## Worked example: maximum zone-centre phonon frequency without LO shift, band gap and minimum optical phonon frequency of crystals that contain hydrogen

The following table collects the maximum zone-centre phonon frequency without LO shift, band gap and minimum optical phonon frequency for 8 crystals that contain hydrogen. Every entry comes from a calculation with rev-vdW-DF2 in VASP.

```
crystal,"max. phonon at Γ, no LO shift (cm⁻¹)",band gap (eV),min. optical phonon at Γ (cm⁻¹)
MgGa2H8 (P-3m1),2020,3.6,-47.41
MgIn2H8 (P-3m1),1872,3.0,-48.09
Si3H (P-3m1),2112,0.9,75.58
Sn2H2S (C2/m),1244,0.4,42.01
Sn2H2O (C2/m),1202,0.4,37.20
HfH2 (I4/mmm),1401,0.0,1055.18
TiH2 (I4/mmm),1389,0.0,1100.46
FeH2O2 (P-3m1),3599,0.0,259.08
```

Here the two properties run against each other: where the minimum optical phonon frequency is higher, the band gap is usually smaller. A departure from this is found for Si3H and Sn2H2O. Although the minimum optical phonon frequency of Si3H is higher (75.58 cm⁻¹ versus 37.20 cm⁻¹), its band gap is larger (0.9 eV versus 0.4 eV).

Look at the signs in the phonon table. Any negative entry is how an imaginary frequency is written, and an imaginary frequency tells us the structure is not stable in this form.